**Crystals that contain selenium and their formation energy, volume per atom and density**

Below, 17 crystals that contain selenium are listed together with their formation energy, volume per atom and density. All values were computed in VASP with PBEsol.

| crystal | formation energy (eV/atom) | volume per atom (Å³) | density (g/cm³) |
|---|---|---|---|
| Sn2Se6C (C222) | 0.298 | 32.97 | 4.0 |
| Ge4SnTe4Se (Cm) | -0.152 | 26.25 | 6.3 |
| MnCdTeSe (R3m) | -0.239 | 29.00 | 5.4 |
| GeSnSeS (P3m1) | -0.278 | 23.89 | 5.3 |
| Ge2SnSe3 (Immm) | -0.293 | 23.13 | 6.0 |
| Pd5Pt3Se8 (P1) | -0.311 | 19.46 | 9.3 |
| Cu2HgSnSeS3 (Cm) | -0.312 | 21.66 | 6.0 |
| ZnCd2Hg2Se5 (Imm2) | -0.423 | 27.29 | 6.6 |
| Pb7TeSe6 (C2/m) | -0.511 | 29.08 | 8.4 |
| Cd5TeSe3S (Pm) | -0.516 | 28.64 | 5.6 |
| Zn3HgSe4 (Cm) | -0.526 | 23.95 | 6.2 |
| Zn3CdSe4 (Pm) | -0.623 | 23.82 | 5.4 |
| MgZn8CdSe10 (P3m1) | -0.694 | 23.32 | 5.2 |
| KNaNb2Se6 (Pmm2) | -0.715 | 25.85 | 4.6 |
| Ba5Se4O (I4/mmm) | -2.021 | 33.11 | 5.1 |
| Sr3SeO2 (I4/mmm) | -2.305 | 22.02 | 4.7 |
| La4Se3O3 (P2/m) | -2.508 | 22.49 | 6.2 |

A comparison of the volume per atom and density columns reveals no consistent trend. Density follows directly from two quantities: the mean atomic mass and the volume per atom. Their ratio, in u/Å³, is converted to g/cm³ by the factor 1.6605. For MnCdTeSe and Pb7TeSe6, the volume per atom is almost the same (29.00 Å³ versus 29.08 Å³), whereas the density differs clearly (5.4 g/cm³ versus 8.4 g/cm³).